Here are 9 sheets that contain tin. We calculated their mean nearest-neighbour distance and energy above the bulk with rVV10, using the unnamed plane-wave code.

| crystal | form | mean nearest-neighbour distance (Å) | energy above the bulk (J/m²) |
|---|---|---|---|
| SnTe | 2 layers | 3.027 | 0.471 |
| SiSnTe | 2 layers | 2.961 | 0.540 |
| MgTiSnTe4 | single layer | 2.874 | 0.467 |
| SnSe | 2 layers | 2.779 | 0.534 |
| SnS | 2 layers | 2.645 | 0.571 |
| TiSnSe4 | 4 layers | 2.630 | 0.420 |
| Pt2Sn2Se5S3 | 2 layers | 2.545 | 0.409 |
| Nb2Sn3S10 | 2 layers | 2.497 | 0.401 |
| SnO | 2 layers | 2.163 | 0.402 |

For the mean nearest-neighbour distance, the two ends are SnTe at 3.027 Å and SnO at 2.163 Å. Put the mean nearest-neighbour distance next to the energy above the bulk. Mostly, when one goes up, so does the other. The trend isn't perfect. Compare SnTe with SnS. Mean nearest-neighbour distance: 3.027 Å and 2.645 Å. Energy above the bulk: 0.471 J/m² and 0.571 J/m². So SnTe has the larger mean nearest-neighbour distance, but its energy above the bulk is lower.